This brief covers 12 crystals of space group P3m1 that contain carbon. The density, formation energy and lattice parameter a in the table come from my AM05 calculations in VASP 6.6.1. Mean atomic masses come from the chemical formulas and are not part of the computed results.

| crystal | density (g/cm³) | formation energy (eV/atom) | a (Å) | mean atomic mass (u) |
|---|---|---|---|---|
| NbAlPC | 4.280 | -0.0559 | 3.690 | 41 |
| Si2Ge3C | 4.304 | 0.4094 | 3.717 | 48 |
| NbAlCN | 4.895 | -0.4021 | 3.219 | 36 |
| SnGeSiC | 5.195 | 0.3964 | 3.716 | 58 |
| Ge3C | 5.532 | 0.5598 | 3.625 | 57 |
| TiGeSnC | 5.692 | 0.5006 | 3.383 | 63 |
| VGeSnC | 5.927 | 0.7188 | 3.417 | 64 |
| NbVBC | 6.761 | -0.5598 | 3.223 | 42 |
| NbMoSiC | 7.349 | -0.2459 | 2.969 | 57 |
| GeSnPbC | 7.636 | 0.7609 | 3.476 | 103 |
| TaSiC2 | 8.018 | -0.0083 | 3.198 | 58 |
| WMoSiC | 10.839 | -0.1205 | 2.950 | 80 |

I see a tendency for a larger lattice parameter a to go with a lower density. It is not without exceptions. GeSnPbC and NbAlCN do not fit the tendency. With 3.476 Å against 3.219 Å, GeSnPbC has the larger lattice parameter a, while its density of 7.636 g/cm³ is higher than the 4.895 g/cm³ of NbAlCN. The crystals that contain germanium, 6 in number, average 3.556 Å in lattice parameter a, while the rest average 3.208 Å. Of all entries, Si2Ge3C shows the largest lattice parameter a, 3.717 Å. At the other end is WMoSiC, with 2.950 Å. NbMoSiC and WMoSiC have nearly the same lattice parameter a (2.969 Å and 2.950 Å), but clearly different densities: 7.349 g/cm³ and 10.839 g/cm³. A calculation like this cannot tell me whether all of these crystals can be made. Some of them are known only on paper.